Minimum direct gap, lattice parameter c, density and formation energy in crystals with the rutile structure

For 9 crystals with the rutile structure, the minimum direct gap, lattice parameter c, density and formation energy given below were obtained from PBEsol calculations performed in VASP 6.6.1.

```
crystal  minimum direct gap (eV)  c (Å)  density (g/cm³)  formation energy (eV/atom)
K2O                        0.676  4.159             2.05                      −1.035
CaCl2                      5.262  4.139             2.21                      −2.443
Na2O                       1.021  3.636             2.07                      −1.195
CaF2                       6.793  3.550             2.74                      −3.901
ZnF2                       3.368  3.138             4.91                      −2.300
ZrO2                       3.587  3.243             5.36                      −3.494
PbI2                       2.112  4.734             5.67                      −0.776
TiO2                       1.831  2.943             4.27                      −3.145
CaC2                       2.316  5.273             2.11                       0.118
```

Across the table, lattice parameter c and formation energy tend to increase together: crystals with a larger lattice parameter c mostly have a higher formation energy. CaF2 and ZnF2 depart from this tendency. CaF2 has the larger lattice parameter c (3.550 Å against 3.138 Å), yet its formation energy (−3.901 eV/atom) is lower than that of ZnF2 (−2.300 eV/atom). The lattice parameter c of CaC2, 5.273 Å, is the largest lattice parameter c in the set. At the other end lies TiO2, with 2.943 Å.